We collect here the estimated Vickers hardness and longitudinal speed of sound of 10 crystals that contain phosphorus. Each value was computed with PBEsol using Quantum ESPRESSO.

| crystal | estimated Vickers hardness (GPa) | longitudinal speed of sound (km/s) |
|---|---|---|
| B2PN (P-4m2) | 32.4 | 12.69 |
| Al3PN2 (I-4m2) | 10.8 | 9.07 |
| Al2BP3 (Imm2) | 9.4 | 8.56 |
| AlB2SbP2 (I-4m2) | 11.9 | 7.43 |
| AlB2SbP2 (P3m1) | 11.1 | 7.26 |
| Al4AsP3 (P-43m) | 6.7 | 7.22 |
| InBP2 (P-4m2) | 8.4 | 6.27 |
| AlGa2As2P (P3m1) | 6.7 | 5.54 |
| AlGa2As2P (I-4m2) | 6.7 | 5.54 |
| AlIn4P5 (I-4m2) | 5.2 | 5.16 |

The longitudinal speed of sound ranges from 5.16 km/s for AlIn4P5 to 12.69 km/s for B2PN. In most cases, a higher longitudinal speed of sound goes with a higher estimated Vickers hardness. Al3PN2 runs against this tendency when compared with AlB2SbP2 (I-4m2). Its longitudinal speed of sound is higher, with 9.07 km/s as opposed to 7.43 km/s. Its estimated Vickers hardness, however, is lower, with 10.8 GPa as opposed to 11.9 GPa. A further exception is Al2BP3, which has a higher longitudinal speed of sound than AlB2SbP2 (P3m1) (8.56 km/s against 7.26 km/s). Its estimated Vickers hardness, however, is lower, at 9.4 GPa against 11.1 GPa. Averaged over the 3 crystals that contain arsenic, the longitudinal speed of sound is 6.10 km/s. For the rest of the table the mean is 8.06 km/s.